We calculate the band gaps of 16 crystals that contain sulfur with SCAN, running GPAW 26.7.0, and collect the results in this table. We take the crystal structures from relaxations carried out with r2SCAN. The calculations do not produce the mean atomic mass. We compute it from the formula.

| crystal | structure | mean atomic mass (u) | band gap (eV) |
|---|---|---|---|
| Ga2CuSbS2 | I-4m2 | 65 | 0.0 |
| Cd2Hg2Te2SeS | Pmm2 | 124 | 0.0 |
| In2TeS | R-3m | 97 | 0.0 |
| ZnPbS2 | P4mm | 84 | 0.0 |
| Y2NbTe2S | P-3m1 | 93 | 0.0 |
| ZnSnS2 | P-4m2 | 62 | 0.2 |
| Ge3Sn2Te3S2 | Cm | 90 | 0.6 |
| TiS2 | Pca2_1 | 37 | 0.6 |
| ZnCd3S4 | P-43m | 66 | 1.6 |
| ZnCd2S3 | I-4m2 | 64 | 1.7 |
| KS3Br | R3m | 43 | 1.8 |
| Zn3SeS2 | P3m1 | 57 | 2.0 |
| K2GaInS4 | I-4 | 49 | 2.7 |
| ZnS | wurtzite | 49 | 2.7 |
| RbLiS | P4/nmm | 41 | 3.4 |
| Na2Al2SeS3 | C2 | 34 | 4.0 |

The band gap and the mean atomic mass tend to move in opposite directions: a larger band gap usually comes with a lower mean atomic mass. Compare Zn3SeS2 with TiS2: Zn3SeS2 has a larger band gap (2.0 eV against 0.6 eV), and still its mean atomic mass is higher (57 u against 37 u). The mean band gap is 0.1 eV among the 4 crystals that contain tellurium and 1.7 eV among the others.